# Crystals that contain cobalt: density of states near the Fermi level and Fermi velocity

For 6 crystals that contain cobalt, we calculated the density of states near the Fermi level and Fermi velocity with r2SCAN+rVV10, running the unnamed code. Here is what came out. Before these calculations, we relaxed all structures with PBEsol. The mean atomic mass needs no calculation, since the formula fixes it.

| crystal | structure | DOS within 0.2 eV of the Fermi level (states/eV per atom) | mean atomic mass (u) | mean Fermi velocity (×10⁵ m/s) |
|---|---|---|---|---|
| CoRu | Cmcm | 1.215 | 80.00 | 2.7 |
| CoRu | P4/mmm | 1.160 | 80.00 | 4.4 |
| AlCoNi2 | R-3m | 0.809 | 50.83 | 3.3 |
| AlCoAg2 | R-3m | 0.485 | 75.41 | 5.0 |
| AlCoCu2 | R-3m | 0.475 | 53.25 | 4.7 |
| MnCo2Si | Heusler | 0.276 | 50.22 | 5.7 |

On the whole, the Fermi velocity goes down as the density of states near the Fermi level goes up, although some crystals may not fit the trend. A case that breaks the pattern is CoRu (P4/mmm) next to AlCoNi2. Its density of states near the Fermi level is higher, 1.160 states/eV per atom compared with 0.809 states/eV per atom, and still its Fermi velocity is higher, 4.4 ×10⁵ m/s compared with 3.3 ×10⁵ m/s. Of the crystals in the table, MnCo2Si has the highest Fermi velocity, at 5.7 ×10⁵ m/s, and CoRu (Cmcm) the lowest, at 2.7 ×10⁵ m/s.